The calculations cover 12 crystals that contain titanium. They were run with TASK in GPAW 26.7.0. The table collects the resulting band gaps. The crystal structures were relaxed beforehand with PBE. The mean atomic mass follows from the formula, not from the calculations.

| crystal | structure | mean atomic mass (u) | band gap (eV) |
|---|---|---|---|
| TiPtSi | half-Heusler | 90.34 | 1.190 |
| Zr2TiSiO8 | Cmm2 | 32.20 | 2.992 |
| Ba2TiSnO6 | P4mm | 53.72 | 3.201 |
| BaTiO3 | cubic perovskite | 46.64 | 2.464 |
| Ba2HfTiO6 | Fm-3m | 59.70 | 3.220 |
| Ti4SeS7 | R3m | 41.24 | 0.259 |
| TiC | zinc blende | 29.94 | 1.027 |
| MgTiO3 | cubic perovskite | 24.03 | 2.876 |
| Zr2HfTiO8 | I-42m | 44.73 | 4.276 |
| CaZrTiPbO6 | F-43m | 48.24 | 3.409 |
| Zr2TiSiO8 | I-4m2 | 32.20 | 4.530 |
| BaSrZrTiO6 | Pmm2 | 46.00 | 3.360 |

Zr2TiSiO8 (I-4m2) has the largest band gap here, 4.530 eV. Ti4SeS7 has the smallest, 0.259 eV. In this table, knowing the band gap of a crystal tells us little about its mean atomic mass. Split the table into two groups. The 9 crystals that contain oxygen average 3.370 eV in band gap. The rest average 0.825 eV.